The following table gathers 13 crystals of space group P2/m, together with their density and mean nearest-neighbour distance as calculated at the rev-vdW-DF2 level in VASP.

```json
[
  {"crystal": "GeSn3S8", "density (g/cm³)": 4.273, "mean nearest-neighbour distance (Å)": 2.532},
  {"crystal": "HfPt2SnS8", "density (g/cm³)": 6.330, "mean nearest-neighbour distance (Å)": 2.443},
  {"crystal": "TaReMo2S8", "density (g/cm³)": 6.334, "mean nearest-neighbour distance (Å)": 2.429},
  {"crystal": "Zr2TiMoTe8", "density (g/cm³)": 6.812, "mean nearest-neighbour distance (Å)": 2.802},
  {"crystal": "ZrPdSe4", "density (g/cm³)": 6.291, "mean nearest-neighbour distance (Å)": 2.599},
  {"crystal": "WPbSe2S2", "density (g/cm³)": 7.372, "mean nearest-neighbour distance (Å)": 2.525},
  {"crystal": "HfSeS", "density (g/cm³)": 6.827, "mean nearest-neighbour distance (Å)": 2.587},
  {"crystal": "MgCdSn2Se4", "density (g/cm³)": 5.771, "mean nearest-neighbour distance (Å)": 2.859},
  {"crystal": "TiSnSe4", "density (g/cm³)": 5.526, "mean nearest-neighbour distance (Å)": 2.608},
  {"crystal": "TaPtTe2Se2", "density (g/cm³)": 8.455, "mean nearest-neighbour distance (Å)": 2.642},
  {"crystal": "ZrHfSe4", "density (g/cm³)": 6.489, "mean nearest-neighbour distance (Å)": 2.678},
  {"crystal": "ZrWSe4", "density (g/cm³)": 7.387, "mean nearest-neighbour distance (Å)": 2.598},
  {"crystal": "ZrSnSe4", "density (g/cm³)": 5.615, "mean nearest-neighbour distance (Å)": 2.711}
]
```

Of all the crystals here, TaPtTe2Se2 has the highest density (8.455 g/cm³), while GeSn3S8 has the lowest (4.273 g/cm³). If you compare the mean nearest-neighbour distance with the density, you will not find a consistent pattern in this table. For the 5 crystals in the table that contain tin, the density averages 5.503 g/cm³. The other crystals have a mean density of 6.996 g/cm³. In mean nearest-neighbour distance, GeSn3S8 and WPbSe2S2 hardly differ (2.532 Å against 2.525 Å). In density, however, they do: 4.273 g/cm³ for GeSn3S8, 7.372 g/cm³ for WPbSe2S2. These results do not establish that every crystal listed can be made, and some of them exist only on paper.